**Results for crystals that contain sulfur: volume per atom, elastic constant C13 and elastic constant C11**

This table summarises the volume per atom, elastic constant C13 and elastic constant C11 of 8 crystals that contain sulfur. Each value comes from a SevenNet-l3i5+D3(BJ) calculation run in SevenNet.

```json
[
  {"crystal": "MoS2 (R3m)", "volume per atom (Å³)": 17.3, "C13 (GPa)": 19, "C11 (GPa)": 198.77},
  {"crystal": "WSnS4 (P-6m2)", "volume per atom (Å³)": 19.4, "C13 (GPa)": 17, "C11 (GPa)": 163.01},
  {"crystal": "Zn2AlAgS4 (I-42m)", "volume per atom (Å³)": 20.2, "C13 (GPa)": 66, "C11 (GPa)": 96.47},
  {"crystal": "HfS2 (CdI2 type)", "volume per atom (Å³)": 21.6, "C13 (GPa)": 16, "C11 (GPa)": 137.92},
  {"crystal": "ZrS2 (CdI2 type)", "volume per atom (Å³)": 22.0, "C13 (GPa)": 15, "C11 (GPa)": 124.04},
  {"crystal": "Zn5TeSe2S2 (I-4m2)", "volume per atom (Å³)": 22.4, "C13 (GPa)": 59, "C11 (GPa)": 101.60},
  {"crystal": "BaSrSO (R3m)", "volume per atom (Å³)": 23.9, "C13 (GPa)": 39, "C11 (GPa)": 89.93},
  {"crystal": "HgS (P6_3mc)", "volume per atom (Å³)": 26.1, "C13 (GPa)": 43, "C11 (GPa)": 71.44}
]
```

In terms of volume per atom, the extremes are HgS (26.1 Å³) and MoS2 (17.3 Å³). There is a broad tendency for a higher elastic constant C11 to go with a smaller volume per atom. The tendency does not hold for ZrS2 and Zn2AlAgS4. The elastic constant C11 is 124.04 GPa for ZrS2 and 96.47 GPa for Zn2AlAgS4, while the volume per atom is 22.0 Å³ and 20.2 Å³ respectively, so the volume per atom of ZrS2 is larger.